Here are the calculated density of states near the Fermi level and Fermi velocity of 12 crystals of space group R3m. Method: LDA, run in FLEUR MaX-R8.1. The relaxed structures come from PBE+D3(BJ). The mean atomic mass was not computed. It is taken from each formula.

| crystal | DOS within 0.2 eV of the Fermi level (states/eV per atom) | mean Fermi velocity (×10⁵ m/s) | mean atomic mass (u) |
|---|---|---|---|
| HgSiSb2 | 0.3 | 9.2 | 118.05 |
| NiPtTe2 | 0.5 | 7.0 | 127.24 |
| VGaGe2 | 0.7 | 4.4 | 66.48 |
| Cd2BiCl | 0.2 | 3.8 | 117.31 |
| MoAsI | 0.2 | 3.5 | 99.26 |
| AlCuBrN | 0.4 | 3.2 | 46.11 |
| AlAuBrN | 0.5 | 2.9 | 79.47 |
| TaS2 | 0.7 | 2.8 | 81.69 |
| TaSe2 | 0.8 | 2.7 | 112.96 |
| TaTe2 | 0.9 | 2.6 | 145.38 |
| NbSe2 | 0.9 | 2.6 | 83.62 |
| NbSeS | 0.9 | 2.3 | 67.98 |

The Fermi velocity and the density of states near the Fermi level mostly run against each other: a higher Fermi velocity usually means a lower density of states near the Fermi level. Compare NiPtTe2 and MoAsI. NiPtTe2 has a higher Fermi velocity (7.0 ×10⁵ m/s, against 3.5 ×10⁵ m/s for MoAsI), but a higher density of states near the Fermi level (0.5 states/eV per atom, against 0.2 states/eV per atom).